# Substitution energy and maximum gap near the Fermi level for a set of point defects in crystals that contain indium

This data set holds 12 point defects in crystals that contain indium with their substitution energy and maximum gap near the Fermi level, all calculated with r2SCAN using VASP.

```
crystal     crystal structure                      defect  substitution energy (eV)  max. gap near the Fermi level (eV)
In2Ge2O7                Fd-3m   S-doped, cell of 44 atoms                     4.117                               1.300
Al2In3P5                  R3m  Sn-doped, cell of 30 atoms                     1.887                               0.865
La2ScInO6              P2_1/c  Pb-doped, cell of 40 atoms                     3.221                               1.922
ScInSe2                   R3m   P-doped, cell of 28 atoms                     1.603                               0.203
InGaZnO4                  R3m   P-doped, cell of 28 atoms                     6.887                               0.446
InSb              zinc blende  Sc-doped, cell of 32 atoms                    -0.670                               0.389
Al3In4Sb7                  Cm  Bi-doped, cell of 42 atoms                     0.427                               0.665
MgInAg2F7                Imma  Hg-doped, cell of 44 atoms                     5.095                               1.690
Sc4In3N7                 C2/m  Sn-doped, cell of 28 atoms                     1.169                               1.752
In2O3                    R-3c  Lu-doped, cell of 30 atoms                    -4.851                               1.960
Al4GaInAs6               C222  Sn-doped, cell of 24 atoms                     2.502                               0.872
Al2GaIn2P5                R3m   S-doped, cell of 30 atoms                     0.583                               1.089
```

Of all entries, Lu-doped In2O3 had the largest maximum gap near the Fermi level, at 1.960 eV, and P-doped ScInSe2 the smallest, at 0.203 eV. The table showed no evident trend linking the substitution energy to the maximum gap near the Fermi level.

Defect energies were computed for neutral defects, with atoms exchanged with the pure elements.